Using FLEUR with PBEsol, the degree of spin polarisation near the Fermi level and density of states near the Fermi level were calculated for 16 crystals of space group P-4m2. The table below shows what came out. Before these calculations, the crystal structures had been relaxed with PBE. Unlike the other columns, the mean atomic mass needs no calculation of this kind. We can work it out from the formula alone.

| crystal | mean atomic mass (u) | degree of spin polarisation (%) | DOS within 0.2 eV of the Fermi level (states/eV per atom) |
|---|---|---|---|
| Mn2Co3Ni3 | 57.84 | 17 | 1.44 |
| Mn2Ni3Rh3 | 74.34 | 38 | 1.32 |
| La2FeMoSi2 | 80.96 | 23 | 1.18 |
| CrFeNi3Pt3 | 108.64 | 21 | 1.17 |
| MnFeCo3Ni3 | 57.96 | 19 | 1.14 |
| MnCoNi3Pd3 | 76.15 | 66 | 1.11 |
| MnCoNi3Pt3 | 109.40 | 56 | 1.06 |
| FeNi3PdPt3 | 115.45 | 38 | 1.02 |
| Li2FeTe2 | 64.98 | 96 | 1.00 |
| Mn2Ni3Pd3 | 75.65 | 24 | 0.93 |
| Fe2Co3Au3 | 109.92 | 64 | 0.84 |
| Fe2Co3Pt3 | 109.22 | 53 | 0.84 |
| Fe2Co3Ni3 | 58.07 | 57 | 0.79 |
| Fe2Co3Cu3 | 59.89 | 54 | 0.71 |
| TiFeNi3Pt3 | 108.13 | 63 | 0.54 |
| RbMnCuN2 | 46.39 | 80 | 0.42 |

Comparing any two crystals in the table, the one with the higher density of states near the Fermi level will usually have the lower degree of spin polarisation near the Fermi level. This is a general pattern rather than a rule without exceptions. We can see an exception when we compare MnCoNi3Pd3 with Fe2Co3Pt3. MnCoNi3Pd3 has the higher density of states near the Fermi level (1.11 states/eV per atom against 0.84 states/eV per atom), and yet its degree of spin polarisation near the Fermi level of 66 % is higher than the 53 % of Fe2Co3Pt3.

The degree of spin polarisation near the Fermi level spans a range from 17 % for Mn2Co3Ni3 up to 96 % for Li2FeTe2. These are the lowest and highest values in the table. We can split the table into two groups. The 10 crystals that contain nickel have an average degree of spin polarisation near the Fermi level of 40 %, and the other crystals average 62 %. Calculations like these cannot show whether all of the crystals can be made, and some of them have so far existed only on paper.